### Outward shift of the neighbours, defect formation energy and maximum shift of a host atom for a set of zinc vacancies

SevenNet 0.13.0 calculations with SevenNet-l3i5 gave the outward shift of the neighbours, defect formation energy and maximum shift of a host atom of the 13 zinc vacancies in the table.

| crystal | crystal structure | defect | mean outward shift of neighbours (Å) | defect formation energy (eV) | max. shift of a host atom (Å) |
|---|---|---|---|---|---|
| MgZnO2 | P-4m2 | Zn vacancy, cell of 31 atoms | 0.25 | 5.6 | 0.3 |
| MgZn5O6 | C222 | Zn vacancy (site 3 of 3), cell of 23 atoms | 0.22 | 5.5 | 0.2 |
| MgZn2CdO4 | P3m1 | Zn vacancy (site 1 of 2), cell of 31 atoms | 0.21 | 5.4 | 0.3 |
| MgZn2O3 | P3m1 | Zn vacancy (site 2 of 4), cell of 35 atoms | 0.38 | 5.3 | 0.4 |
| Mg3ZnO4 | Cmmm | Zn vacancy, −1% biaxial strain in the (001) plane, cell of 31 atoms | 0.08 | 4.4 | 0.1 |
| ZnS | wurtzite | Zn vacancy, cell of 35 atoms | -0.08 | 3.6 | 0.1 |
| Mg2Zn3CdSe6 | P3m1 | Zn vacancy (site 1 of 3), cell of 35 atoms | 0.01 | 3.2 | 0.1 |
| Zn3TeSeS | P3m1 | Zn vacancy (next to 3 S and 1 Se), cell of 23 atoms | -0.03 | 2.4 | 0.1 |
| Na2ZnS2 | Ibam | Zn vacancy, cell of 29 atoms | 0.19 | 2.3 | 0.8 |
| Zn3Te2Se | Cmc2_1 | Zn vacancy (site 1 of 3), cell of 23 atoms | -0.25 | 1.7 | 0.3 |
| CaZn2P2 | P-3m1 | Zn vacancy, cell of 29 atoms | 0.06 | 1.4 | 0.2 |
| Mg2ZnCu3 | R-3m | Zn vacancy, cell of 23 atoms | -0.05 | 1.3 | 0.1 |
| BaZnAsF | P4/nmm | Zn vacancy, cell of 31 atoms | 0.02 | 1.2 | 0.2 |

Sorting by defect formation energy roughly sorts by outward shift of the neighbours as well, with larger outward shifts of the neighbours mostly among crystals of higher defect formation energy. Not every pair fits. Although the defect formation energy of the Zn vacancy in ZnS is higher than that of the Zn vacancy in CaZn2P2 (3.6 eV, 1.4 eV), its outward shift of the neighbours, -0.08 Å, is smaller than the 0.06 Å of the Zn vacancy in CaZn2P2. The Zn vacancy in MgZn2O3 has the largest outward shift of the neighbours in the table (0.38 Å), and the Zn vacancy in Zn3Te2Se has the smallest outward shift of the neighbours (-0.25 Å).